For 11 crystals of three elements, the volume per atom and density of states near the Fermi level were calculated with r2SCAN in VASP and collected in the table below.

| crystal | structure | volume per atom (Å³) | DOS within 0.2 eV of the Fermi level (states/eV per atom) |
|---|---|---|---|
| In2AgAu3 | C2/m | 19.7 | 0.264 |
| LiSn2As2 | R-3m | 23.7 | 0.294 |
| Ge2SnPb | R3m | 30.3 | 0.079 |
| VIrSi2 | Pmc2_1 | 13.4 | 0.411 |
| BaCuTe2 | P4/nmm | 31.1 | 0.214 |
| LaRu2P2 | I4/mmm | 17.8 | 0.509 |
| Ta3Co2Cu | P4/mmm | 14.2 | 0.948 |
| TiTa3C4 | Pm-3m | 10.9 | 0.290 |
| ScTaN2 | P6_3/mmc | 10.8 | 0.016 |
| TaRuN | P4/nmm | 12.0 | 0.575 |
| LaNi4Au | P-6m2 | 15.5 | 0.789 |

In this set, the density of states near the Fermi level did not follow the volume per atom in any clear way. The 4 crystals that contain tantalum averaged 12.0 Å³ in volume per atom, while all other crystals averaged 21.6 Å³.